Data on crystals of four elements: densities

Calculations with PBE+D3(BJ) in VASP provided the densities for the 13 crystals of four elements in the following table. Unlike the other columns, the mean atomic mass follows from the formula alone and was not calculated.

| crystal | structure | density (g/cm³) | mean atomic mass (u) |
|---|---|---|---|
| Zr2WMoS8 | Pm | 5.25 | 59.89 |
| W3MoTe7Se | Pm | 9.33 | 134.97 |
| VInN2Cl2 | Cm | 3.91 | 44.11 |
| NbInP2Cl2 | P2/m | 4.28 | 56.76 |
| Bi2BrClO2 | P2_1/m | 7.89 | 94.22 |
| GaBiTe2Se | R3m | 7.23 | 122.57 |
| VInAs2I2 | Cm | 5.71 | 94.90 |
| Sc3BiTe4Se2 | R3m | 6.00 | 101.22 |
| AuSbP2Se6 | C2 | 5.73 | 85.45 |
| AlAuBr2Cl2 | Cm | 4.86 | 75.78 |
| Bi2Sb2Te5Se | C2/m | 7.21 | 137.85 |
| NbSnSe2S2 | Cm | 5.34 | 72.28 |
| MoSnTeS3 | P3m1 | 5.70 | 73.07 |

For density, the extremes are W3MoTe7Se with 9.33 g/cm³ and VInN2Cl2 with 3.91 g/cm³. Crystals with a higher density mostly have a higher mean atomic mass as well. This does not hold for Bi2BrClO2 and Sc3BiTe4Se2. The density of Bi2BrClO2 is higher (7.89 g/cm³ against 6.00 g/cm³), while its mean atomic mass is lower (94.22 u against 101.22 u). Why is Sc3BiTe4Se2 less dense than Bi2BrClO2 despite heavier atoms? Each atom of Sc3BiTe4Se2 takes up 28.0 Å³, against 19.8 Å³ in Bi2BrClO2, and that accounts for the difference. Averaged over the 3 crystals that contain indium, the density is 4.63 g/cm³, compared with 6.45 g/cm³ for the rest.